The effective electron mass and band gap given here for 11 crystals of space group Pm were obtained by calculation, using LDA as implemented in CP2K. All crystal structures in this set come from an earlier relaxation with PBEsol.

| crystal | electron mass (mₑ) | band gap (eV) |
|---|---|---|
| Sc2Al3B3N8 | 1.17 | 2.0 |
| Ga3AlN4 | 0.21 | 2.4 |
| MgZn4Hg3S8 | 0.09 | 0.5 |
| Al2Ga2AsP3 | 0.37 | 1.2 |
| Si5GeN8 | 0.51 | 4.0 |
| Cu4Bi3SbS8 | 0.46 | 0.3 |
| Cu4BiSb3S8 | 0.56 | 0.5 |
| Sc2In3B3N8 | 0.27 | 1.0 |
| Si3Ge3N8 | 0.44 | 3.5 |
| Mg5Zn3Cd2Te10 | 0.11 | 1.2 |
| Al6Sb5As | 0.13 | 0.7 |

Sc2Al3B3N8 has the largest effective electron mass in this set, 1.17 mₑ, while MgZn4Hg3S8 has the smallest, 0.09 mₑ. The band gap does not follow the effective electron mass in any clear way here.